# Table of maximum zone-centre phonon frequency without LO shift, minimum optical phonon frequency and density: crystals of three elements

For 17 crystals of three elements, the maximum zone-centre phonon frequency without LO shift, minimum optical phonon frequency and density were calculated with MACE-MPA-0+D3(BJ), using MACE 0.3.16. The values are collected below. The mean atomic mass is not a calculated result. It follows directly from the formula.

```
crystal   structure  max. phonon at Γ, no LO shift (cm⁻¹)  mean atomic mass (u)  min. optical phonon at Γ (cm⁻¹)  density (g/cm³)
NaNO2          Imm2                                  1326                 17.25                            137.6             2.15
Si4SnC5         R3m                                   853                 29.11                             91.3             4.24
Ti2SnO6        C222                                   881                 34.49                            -74.9             2.72
SnSiO4       I4_1md                                   866                 35.13                            121.3             5.76
YAlN2          P3m1                                   677                 35.98                            147.4             4.24
ScInN2         P3m1                                   519                 46.95                            111.9             5.26
ZrSnO3         P4mm                                   588                 51.59                            -93.9             5.75
ZrSnS4         Imma                                   328                 56.36                             44.8             4.07
RbK5Br6        C2/m                                   141                 63.37                             52.4             2.91
SbAsP2           P1                                   275                 64.66                             78.3             5.01
MgZn2Se3       P3m1                                   319                 65.33                             25.8             4.53
SiPbN2         P3m1                                   829                 65.82                            109.0             6.89
HfSn3S8        C2/m                                   333                 65.92                             38.8             4.96
AlGaSe3        C2/m                                   297                 66.72                            -52.5             5.01
Zn4TeSe3         Cm                                   219                 78.25                             43.2             5.39
ZnSnSe2         R3m                                   220                 85.51                             29.8             5.31
MgHg4Te5       Imm2                                   237                146.47                             20.1             6.97
```

The highest maximum zone-centre phonon frequency without LO shift in the set belongs to NaNO2 at 1326 cm⁻¹, the lowest to RbK5Br6 at 141 cm⁻¹. Crystals with a higher maximum zone-centre phonon frequency without LO shift mostly have a lower mean atomic mass, though not in every case.

Compare AlGaSe3 and RbK5Br6: the maximum zone-centre phonon frequency without LO shift is 297 cm⁻¹ for AlGaSe3 and 141 cm⁻¹ for RbK5Br6, while the mean atomic mass is 66.72 u and 63.37 u. So here the higher maximum zone-centre phonon frequency without LO shift goes with the higher mean atomic mass. The 4 crystals that contain oxygen have a mean maximum zone-centre phonon frequency without LO shift of 915 cm⁻¹, the others one of 404 cm⁻¹. A few words on reading the phonon table: any frequency listed as negative is really imaginary, and an imaginary mode shows that the structure is not stable in this form.